Here we look at 7 crystals that contain oxygen. Their band gap on the k-point mesh and net spin moment per atom outside the frozen 4f shells were calculated with r2SCAN in VASP and are given in the table. All structures used here had first been relaxed with PBE+U. Zero stands for any gap under 0.1 eV. Unlike the other columns, the mean atomic mass is not calculated here but taken from the formula.

\begin{tabular}{lrrr}
\hline
crystal & gap on the k-point mesh (eV) & net moment per atom, without frozen 4f (μB) & mean atomic mass (u) \\
\hline
CaPrMn2O6 (Pmn2\_1) & 0.00 & 0.70 & 38.69 \\
BaTmMn2O6 (Pmn2\_1) & 0.00 & 0.70 & 51.21 \\
BaPr3Ni2O8 (Amm2) & 0.68 & 0.21 & 57.53 \\
Pr3Mn2Sb3O14 (R-3m) & 0.75 & 0.00 & 50.99 \\
Pr2MnNiO6 (P2\_1/c) & 1.70 & 0.50 & 49.14 \\
Er2Mn3Sb3O14 (C2/m) & 0.81 & 0.18 & 49.48 \\
Sr6Pr2Fe4O15 (C2) & 2.37 & 0.00 & 47.07 \\
\hline
\end{tabular}

The band gap on the k-point mesh and the net spin moment per atom outside the frozen 4f shells mostly move in opposite directions here. Pr2MnNiO6 and Pr3Mn2Sb3O14 go against this. Although Pr2MnNiO6 has the larger band gap on the k-point mesh of the two, 1.70 eV against 0.75 eV, its net spin moment per atom outside the frozen 4f shells is larger, 0.50 μB against 0.00 μB.